## Table of formation energy, volume per atom and density for crystals that contain gallium

We calculated the formation energy, volume per atom and density of 12 crystals that contain gallium with PBEsol, using SIESTA 5.4.2, and list them in the following table.

```
crystal     structure  formation energy (eV/atom)  volume per atom (Å³)  density (g/cm³)
Al4GaP5            Cm                      -0.532                 20.71            2.666
AlGa4In3P8         Pm                      -0.321                 22.43            4.156
AlGaAsN            Pm                      -0.496                 16.62            4.637
GaB2N3           Imm2                      -1.123                  7.49            4.929
NaGa2CuO4       P-6m2                      -1.515                 11.75            5.121
GaCuTeS          Aem2                      -0.323                 22.69            5.360
ScGa3O6            Cm                      -2.410                 10.66            5.455
BaGa2H2         P-3m1                      -0.589                 16.81            5.508
AlGa5SbN5          Cm                      -0.494                 14.10            5.567
Ga4InSb3N2        R3m                       0.066                 22.54            5.797
ZnGa3N4         P-43m                      -0.505                 11.57            5.932
ScGa2Au       Heusler                      -0.456                 17.10            9.258
```

The highest formation energy in the table belongs to Ga4InSb3N2 (0.066 eV/atom), the lowest formation energy to ScGa3O6 (-2.410 eV/atom). In most cases, the higher the formation energy, the larger the volume per atom. Compared with Al4GaP5, AlGa5SbN5 has a higher formation energy (-0.494 eV/atom versus -0.532 eV/atom) and yet a smaller volume per atom (14.10 Å³ versus 20.71 Å³).